Table of ionisation energy, electron affinity and band gap, films that contain silicon

For 13 films that contain silicon I calculated ionisation energy, electron affinity and band gap with revPBE. The runs were done in SIESTA, and the results are in the table. The structures had been relaxed with PBEsol beforehand.

```
crystal,crystal structure,film,ionisation energy (eV),electron affinity (eV),band gap (eV)
MoSi3C4(11-20),P3m1,6.2 Å,4.412,4.262,0.15
Si2GeC(100),Pmn2_1,10.1 Å,4.682,4.384,0.30
Si4GeC3(010),Cm,6.4 Å,4.727,4.088,0.64
Si3Ge(010),Cc,"6.7 Å, H-capped",4.191,3.541,0.65
SiGeO4(001),P-42_1m,16.7 Å,6.080,5.185,0.90
Si5S2O8(10-10),–,"7 Å, S at the surface",6.362,5.083,1.28
Si5Se2O8(10-10),–,"7 Å, Se at the surface",5.881,4.555,1.33
SiO2(10-10),–,"7 Å, O at the surface",7.283,5.247,2.04
Si5Sn(11-20),P3m1,"4.0 Å, H-capped",5.003,2.846,2.16
Si2Ge3Sn(11-20),P3m1,"4.1 Å, H-capped",4.856,2.660,2.20
MgSiO3(001),C2/m,22.1 Å,5.775,2.878,2.90
Lu2Si2O7(110),C2/m,5.3 Å,6.102,2.310,3.79
HfSiO4(110),I4_1/amd,11.6 Å,7.644,2.938,4.71
```

The highest ionisation energy in the table belongs to HfSiO4(110) (7.644 eV), the lowest to Si3Ge(010) (4.191 eV). Crystals with a larger band gap tend to have a higher ionisation energy as well, though not without exceptions. Si2Ge3Sn(11-20) and SiGeO4(001) do not fit the tendency. The band gap of Si2Ge3Sn(11-20) is larger (2.20 eV against 0.90 eV), while its ionisation energy is lower (4.856 eV against 6.080 eV). The 7 crystals that contain oxygen have a mean ionisation energy of 6.447 eV, the rest a mean of 4.645 eV.